Mean nearest-neighbour distance, density and formation energy for a set of crystals that contain titanium

For 10 crystals that contain titanium I calculated the mean nearest-neighbour distance, density and formation energy with r2SCAN, running the calculations in the unnamed code. The table lists the results. The mean atomic mass follows from the chemical formula alone, so it is not a computed result.

| crystal | structure | mean nearest-neighbour distance (Å) | mean atomic mass (u) | density (g/cm³) | formation energy (eV/atom) |
|---|---|---|---|---|---|
| TiAlAg | I4mm | 2.75 | 60.91 | 6.2 | -0.22 |
| CaTiN2 | P-6m2 | 2.18 | 28.99 | 3.5 | -1.06 |
| Ti4AlRu5 | P4/mmm | 2.62 | 72.38 | 8.5 | -0.86 |
| TiSnPb2O6 | P4mm | 2.05 | 67.70 | 8.5 | -2.06 |
| TiMo3N4 | P-6m2 | 2.14 | 48.97 | 8.2 | -0.81 |
| Ba3ZrTi2O9 | P-3m1 | 2.17 | 49.53 | 6.1 | -3.47 |
| Ti2VC3 | I4/mmm | 2.10 | 30.45 | 5.2 | -0.89 |
| TiPtSi2 | Pmmm | 2.58 | 74.78 | 8.8 | -0.55 |
| Ti2CoCu | P4/mmm | 2.60 | 54.55 | 6.7 | -0.16 |
| SrTiO3 | R3c | 2.06 | 36.70 | 5.1 | -3.46 |

The formation energy ranges from -3.47 eV/atom for Ba3ZrTi2O9 up to -0.16 eV/atom for Ti2CoCu. On the whole, a larger mean nearest-neighbour distance goes with a higher formation energy in this table. CaTiN2 has a larger mean nearest-neighbour distance than TiMo3N4 (2.18 Å against 2.14 Å), yet its formation energy is lower (-1.06 eV/atom against -0.81 eV/atom). I split the table into the 3 crystals that contain oxygen and the others. The mean formation energy is -3.00 eV/atom for the first group and -0.65 eV/atom for the second.